### Crystals that contain sodium: effective hole masses

For this exercise I calculated the effective hole masses of 6 crystals that contain sodium with PBE+D3, running CP2K 2026.2, and collected the results in the table below. For the structures themselves I relied on a prior relaxation with PBE. The mean atomic mass in the table is not a result of the calculations. It follows from the formula alone. Keep in mind that these calculations say nothing about whether each crystal can actually be made. Some are known only on paper.

| crystal | structure | mean atomic mass (u) | hole mass (mₑ) |
|---|---|---|---|
| Na2LiGa3Se3S3 | P31c | 50 | 0.5 |
| K2Na5AgSe4 | Cm | 51 | 1.3 |
| Na2Ag2BrCl3 | Pmm2 | 56 | 2.3 |
| Na4I3Cl | Pm-3m | 64 | 0.9 |
| KNaAg2Se2 | Cm | 73 | 0.7 |
| Na3AuBr4 | I4/mmm | 73 | 0.5 |

Sorting the table by mean atomic mass does not bring the effective hole mass values into any recognizable order. A mean effective hole mass of 1.4 mₑ holds for the 3 crystals that contain silver, and one of 0.6 mₑ for all others.